This table reports calculated minimum optical phonon frequency and maximum zone-centre phonon frequency without LO shift for 10 crystals of space group P6_3/mmc. All values come from LDA calculations performed in VASP 6.6.1.

```
crystal,min. optical phonon at Γ (cm⁻¹),"max. phonon at Γ, no LO shift (cm⁻¹)"
Mg3Sn,81.68,258
Ge,47.15,294
Ti2Ga,106.02,308
Al,80.32,317
NbMoN2,139.50,619
Zr2SN2,76.65,641
OsB2,132.05,735
BAs,30.27,843
LiInO2,-129.12,934
C,528.55,1324
```

With a maximum zone-centre phonon frequency without LO shift of 1324 cm⁻¹, C stands at the top of the set. Mg3Sn stands at the bottom, with 258 cm⁻¹. The data do not indicate a systematic dependence of the minimum optical phonon frequency on the maximum zone-centre phonon frequency without LO shift. The phonon frequencies are tabulated with imaginary values given as negative numbers. Any such value means that the structure, in this form, is not stable.